# Point defects in crystals that contain titanium: calculated outward shift of the neighbours, maximum shift of a host atom and defect formation energy

In the following table you will find 9 point defects in crystals that contain titanium together with their outward shift of the neighbours, maximum shift of a host atom and defect formation energy. All of these numbers were calculated with MACE-MPA-0 in MACE.

```
crystal    crystal structure                                      defect  mean outward shift of neighbours (Å)  max. shift of a host atom (Å)  defect formation energy (eV)
SrTi2PbO6               Pmm2                Ti vacancy, cell of 29 atoms                                 0.315                           1.07                         12.63
TiO2                I4_1/amd                Ti vacancy, cell of 29 atoms                                 0.223                           0.29                          4.50
Ti2AlN3                 C2/m                Al vacancy, cell of 35 atoms                                 0.141                           0.16                          0.62
TiNbC2                P4/mmm                Nb vacancy, cell of 31 atoms                                 0.039                           0.05                          6.13
Ti7TaC4                  R3m  C vacancy (next to 6 Ti), cell of 23 atoms                                 0.034                           0.05                          2.63
TiNb2MoN4              P-3m1         Nb-on-Mo antisite, cell of 32 atoms                                 0.016                           0.02                         -1.41
Ti3Al8Mo                Imm2  Al vacancy (site 6 of 8), cell of 23 atoms                                -0.008                           0.12                          1.73
Ti2Al5                  R-3m  Al vacancy (site 3 of 3), cell of 27 atoms                                -0.031                           0.06                          0.61
Ti2AlN              P6_3/mmc         Al-on-Ti antisite, cell of 32 atoms                                -0.039                           0.04                          1.66
```

The outward shift of the neighbours ranges from -0.039 Å for the Al-on-Ti antisite in Ti2AlN to 0.315 Å for the Ti vacancy in SrTi2PbO6. Crystals with a larger maximum shift of a host atom mostly have a larger outward shift of the neighbours as well.

The Al vacancy in Ti3Al8Mo and the Nb vacancy in TiNbC2 go against this: with 0.12 Å against 0.05 Å, the Al vacancy in Ti3Al8Mo has the larger maximum shift of a host atom, while its outward shift of the neighbours (-0.008 Å) is smaller than that of the Nb vacancy in TiNbC2 (0.039 Å). The 4 crystals that contain aluminium have a mean outward shift of the neighbours of 0.016 Å, the others one of 0.125 Å. For these neutral defects, the energies refer to atoms exchanged with the pure elements.